In this example we computed the net spin moment per atom and density of states near the Fermi level of 11 films with (110) faces. Every calculation used LDA and was run in SIESTA. Before these calculations, the crystal structures had been relaxed with PBE.

| crystal | crystal structure | film | net moment per atom (μB) | DOS within 0.2 eV of the Fermi level (states/eV per atom) |
|---|---|---|---|---|
| MnCrTe2(110) | P4/mmm | 11.5 Å | 2.14 | 0.6 |
| Fe2CoNi(110) | P4/mmm | 6.2 Å | 2.01 | 1.0 |
| Fe2NiNO(110) | I4mm | 7.9 Å | 1.41 | 1.0 |
| MnNiAs(110) | half-Heusler | 4.0 Å | 1.38 | 0.7 |
| FeNiPt2(110) | P4/mmm | 7.7 Å | 1.10 | 1.4 |
| FeCoNi2B2(110) | Fmm2 | 5.4 Å | 0.61 | 1.0 |
| NiPt(110) | P4/mmm | 7.7 Å | 0.50 | 1.7 |
| Ni2CuIr(110) | Pmmm | 4.2 Å | 0.35 | 1.6 |
| Ni2AuIr(110) | Pmmm | 8.7 Å | 0.21 | 1.7 |
| Al2CoNi(110) | P4/mmm | 8.2 Å | 0.00 | 0.6 |
| TiFe2Mo(110) | P4/mmm | 4.2 Å | 0.00 | 0.9 |

We also compared the net spin moment per atom with the density of states near the Fermi level, but in this table the two showed no clear relation.